# Table of band gaps for crystals that contain yttrium

The 7 crystals that contain yttrium below are listed with their band gaps, computed by RPBE in SIESTA 5.4.2. Structures: relaxed with r2SCAN prior to these calculations. The mean atomic mass is not a calculated result. It follows from the chemical formula. Compared with measurement, band gaps from RPBE are usually too small.

| crystal | band gap (eV) | mean atomic mass (u) |
|---|---|---|
| YSc4GaN6 (Cmmm) | 0.26 | 35.21 |
| Y3AlO6 (Cmc2_1) | 4.67 | 38.97 |
| LaYSc2O6 (P-3m1) | 3.32 | 41.37 |
| LaY5Al2O12 (Cm) | 4.59 | 41.47 |
| LaY2AlO6 (Cmc2_1) | 4.62 | 43.97 |
| La2YAlO6 (P2_1) | 4.30 | 48.97 |
| La4Y2O9 (C2/m) | 3.96 | 58.50 |

No clear relation between mean atomic mass and band gap appears in this table. Of the crystals listed, Y3AlO6 has the largest band gap (4.67 eV) and YSc4GaN6 the smallest (0.26 eV).